## Calculated ionisation energy, electron affinity and band gap of films that contain tin

Below are 11 films that contain tin with their ionisation energy, electron affinity and band gap. The values come from calculations with HSE03, run in VASP. The geometries come from an earlier relaxation with PBEsol.

```
crystal            crystal structure                               film  ionisation energy (eV)  electron affinity (eV)  band gap (eV)
SnSe(110)                  rock salt                             12.6 Å                   4.540                     3.9           0.60
Ge2SnSe2S(11-20)                P3m1                              5.9 Å                   4.635                     4.0           0.64
GeSnTe2(010)                      Cm                              4.3 Å                   4.556                     3.8           0.76
Ge2SnTe3(010)                     Cm                              4.2 Å                   4.517                     3.7           0.77
Si3SnCl(100)                       –  13 Å, H-capped, Cl at the surface                   6.152                     4.9           1.21
SnS(010)                        Pnma                              4.0 Å                   5.454                     3.8           1.68
SnO2(001)                       Pa-3                             10.2 Å                   8.236                     6.5           1.72
Cd2SnPb2S5(11-20)                R3m                              8.0 Å                   5.114                     3.3           1.84
Si3Ge2Sn(11-20)                 P3m1                    6.0 Å, H-capped                   5.029                     3.1           1.93
MgTi2SnO6(0001)                    –             9 Å, Sn at the surface                   6.362                     2.6           3.77
TiSnO4(100)                    I-4m2                              3.8 Å                   8.645                     4.5           4.15
```

- At 4.15 eV, the band gap of TiSnO4(100) is the largest here. The band gap of SnSe(110), 0.60 eV, is the smallest.
- Crystals with a higher ionisation energy mostly have a larger band gap too.
- Compare Si3SnCl(100) and Si3Ge2Sn(11-20). The ionisation energy is higher for Si3SnCl(100) (6.152 eV) than for Si3Ge2Sn(11-20) (5.029 eV). The band gap is smaller for Si3SnCl(100) (1.21 eV) than for Si3Ge2Sn(11-20) (1.93 eV).
- The table can be split by whether the crystals contain oxygen. The 3 that do have a mean band gap of 3.21 eV. The others have a mean of 1.18 eV.